# Computed density and band gap of crystals that contain nitrogen

For 15 crystals that contain nitrogen, the density and band gap were computed at the r2SCAN level with VASP. The values are given in the table.

```
crystal     structure  density (g/cm³)  band gap (eV)
LaB3N4             Pm            4.889           0.00
BN               Amm2            2.279           4.83
BN               Fmm2            2.174           4.41
Ga2PN            R-3m            5.917           0.00
Mg3MoN4        Pmn2_1            3.647           3.47
GaAl3N4            Pm            4.029           4.15
Al4AsN3         P-43m            3.591           0.00
Ga3AlN4         P-43m            5.429           2.79
YN        zinc blende            4.677           2.52
Si3N4            P31c            3.188           5.34
BN               Cmm2            3.505           4.84
ScAl7N8            Cm            3.302           4.69
ZrN         rock salt            7.235           0.00
BiS2N            R-3m            6.665           0.00
Sr2MoNO6         I4/m            5.210           0.00
```

A close match in density between Mg3MoN4 (3.647 g/cm³) and Al4AsN3 (3.591 g/cm³) was not reflected in the band gap, which was 3.47 eV and 0.00 eV, respectively. The data showed a general tendency for the band gap to be smaller where the density was higher. The tendency did not hold for Ga3AlN4 compared with Al4AsN3: with a higher density (5.429 g/cm³ against 3.591 g/cm³), Ga3AlN4 had a larger band gap, 2.79 eV against 0.00 eV. BN (Cmm2) and BN (Fmm2) formed a further exception: the density of BN (Cmm2) was higher (3.505 g/cm³ against 2.174 g/cm³), whereas its band gap was larger (4.84 eV against 4.41 eV).